**Distance to the site's neighbours and change in volume per atom in indium-doped crystals, computed values**

Each row is one of 9 indium-doped crystals. The columns give the distance to the site's neighbours and change in volume per atom. These are calculated values (PET-OMAD-S, UPET 0.3.1).

```
crystal   crystal structure                      defect  mean distance to neighbours (Å)  change in volume (%)
SrHg              CsCl type  In-doped, cell of 32 atoms                            3.430                  0.45
Al5W                 P6_322  In-doped, cell of 36 atoms                            2.827                  1.19
Cd4HgTe5                I-4  In-doped, cell of 30 atoms                            2.824                  0.60
MgSnAs2                 R3m  In-doped, cell of 28 atoms                            2.630                  0.76
SiGe5                    R3  In-doped, cell of 24 atoms                            2.581                  2.52
Si3Ge2                 R-3m  In-doped, cell of 30 atoms                            2.538                  1.54
Si13Ge                   Cm  In-doped, cell of 28 atoms                            2.529                  2.05
Si5Ge3                   Cm  In-doped, cell of 32 atoms                            2.529                  1.94
Si5GeC4                 I-4  In-doped, cell of 40 atoms                            2.212                  2.35
```

The distance to the site's neighbours is largest for In-doped SrHg (3.430 Å) and smallest for In-doped Si5GeC4 (2.212 Å). As a rule, a larger change in volume per atom comes with a smaller distance to the site's neighbours. There may be exceptions. Not all crystals follow it. In-doped SiGe5 has a larger change in volume per atom than In-doped Si5Ge3, 2.52 % versus 1.94 %. Its distance to the site's neighbours, however, is larger: 2.581 Å versus 2.529 Å. 5 crystals in the table contain germanium. Their mean distance to the site's neighbours is 2.478 Å. For the others, the mean is 2.928 Å.